For 9 crystals of two elements I calculated the density, net spin moment per atom and volume per atom with WC, running the calculations in Quantum ESPRESSO. The table lists the results. The mean atomic mass follows from the chemical formula alone, so it is not a computed result.

```
crystal             density (g/cm³)  net moment per atom (μB)  volume per atom (Å³)  mean atomic mass (u)
FePt3 (Cu3Au type)            18.40                      1.07                 14.47                   160
CoPt (R-3m)                   16.05                      1.07                 13.14                   127
Co3Tc (Cu3Au type)            10.39                      0.31                 10.97                    68
FeMo (CsCl type)               9.57                      0.93                 13.17                    76
AlNi3 (Cu3Au type)             7.72                      0.18                 10.92                    51
CoO (R-3m)                     7.06                      0.00                  8.81                    37
VSe (rock salt)                6.08                      1.38                 17.75                    65
MnAl (CsCl type)               5.48                      0.93                 12.40                    41
VF2 (rutile)                   4.06                      1.00                 12.14                    30
```

Of all the crystals here, VSe has the largest volume per atom (17.75 Å³) and CoO the smallest volume per atom (8.81 Å³). Crystals with a larger volume per atom mostly have a larger net spin moment per atom as well. FeMo has a larger volume per atom than VF2 (13.17 Å³ against 12.14 Å³), yet its net spin moment per atom is smaller (0.93 μB against 1.00 μB). Of the crystals in the table, 3 contain cobalt. Their mean volume per atom is 10.97 Å³, while the others average 13.47 Å³.